Distance to the site's neighbours and change in volume per atom of nickel-doped crystals

Below are 16 nickel-doped crystals with their distance to the site's neighbours and change in volume per atom. All values were calculated with PET-OMat-S using UPET.

| crystal | crystal structure | defect | mean distance to neighbours (Å) | change in volume (%) |
|---|---|---|---|---|
| MgZnO2 | P3m1 | Ni-doped, cell of 36 atoms | 2.0016 | -0.172 |
| Zr2Au | I4/mmm | Ni-doped, cell of 27 atoms | 3.0643 | -1.096 |
| GaAlAs2 | R3m | Ni-doped, cell of 28 atoms | 2.3567 | -1.289 |
| Ag3Pt | Cu3Au type | Ni-doped, cell of 32 atoms | 2.8499 | -0.672 |
| Ba2HfTiO6 | Amm2 | Ni-doped, cell of 40 atoms | 2.0802 | -0.340 |
| MgZn3O4 | Pm | Ni-doped, cell of 32 atoms | 1.9946 | -0.180 |
| PdPt2 | I4/mmm | Ni-doped, cell of 27 atoms | 2.7551 | -0.945 |
| ZnS | P6_3mc | Ni-doped, cell of 36 atoms | 2.2946 | -0.558 |
| HfV2MoO8 | Cmmm | Ni-doped, cell of 24 atoms | 2.0890 | -0.604 |
| Cu2ZnSnSe4 | I-42m | Ni-doped, cell of 32 atoms | 2.3566 | -0.379 |
| Zn5CdO6 | P3m1 | Ni-doped, cell of 36 atoms | 2.0055 | -0.107 |
| GeO2 | P3_121 | Ni-doped, cell of 27 atoms | 1.8167 | 0.323 |
| Ge | P6_3/mmc | Ni-doped, cell of 48 atoms | 2.3100 | -0.923 |
| ZnCdO2 | P3m1 | Ni-doped, cell of 36 atoms | 2.0350 | -0.116 |
| MnSe | rock salt | Ni-doped, cell of 28 atoms | 2.6291 | -2.360 |
| Ga5Pd | I4/mcm | Ni-doped, cell of 24 atoms | 2.6132 | -1.883 |

The tendency is clear but not strict: a larger change in volume per atom usually means a smaller distance to the site's neighbours. Compare Ni-doped Ag3Pt with Ni-doped GaAlAs2: change in volume per atom -0.672 % against -1.289 %, distance to the site's neighbours 2.8499 Å against 2.3567 Å. The change in volume per atom of Ni-doped Ag3Pt is larger, yet its distance to the site's neighbours is larger. Of all entries, Ni-doped Zr2Au has the largest distance to the site's neighbours, at 3.0643 Å, and Ni-doped GeO2 the smallest, at 1.8167 Å.